**Crystals that contain titanium: maximum atomic spin moments**

For 17 crystals that contain titanium, we calculated the maximum atomic spin moments. The calculations used r2SCAN and were carried out in the unnamed plane-wave code. The mean atomic mass is not a computed result. It follows directly from each formula.

```
crystal             mean atomic mass (u)  max. spin moment of an atom (μB)
SrTiBi2O6 (P4/mmm)                    65                             1.812
KBaTi2O6 (Fm-3m)                      37                             0.191
Ti2Al5Ag (Amm2)                       42                             0.352
TiNbRu2O8 (Cmmm)                      39                             0.893
Ti5VO10 (Amm2)                        28                             1.768
La2TiNiO6 (Fm-3m)                     48                             1.621
La2TiFeO6 (Fm-3m)                     48                             3.580
TiNb2MoO8 (Cm)                        38                             1.318
EuTiO3 (I4/mcm)                       50                             6.595
TiNb5Co8Ag2 (P2/m)                    75                             1.460
KTi2FeO6 (P4/mmm)                     29                             3.995
YTiTa2O8 (C2)                         52                             0.764
Ti6AgAu (Fm-3m)                       74                             0.620
TiNb2Co4Ag (R-3m)                     72                             1.382
Gd2Ti2O7 (Fd-3m)                      47                             6.823
TiNbCo4 (F-43m)                       63                             1.511
Sr3ZrTiRuO9 (P3m1)                    43                             1.122
```

There is no clear link between the mean atomic mass and the maximum atomic spin moment in these crystals. The maximum atomic spin moment spans a range from 0.191 μB for KBaTi2O6 to 6.823 μB for Gd2Ti2O7.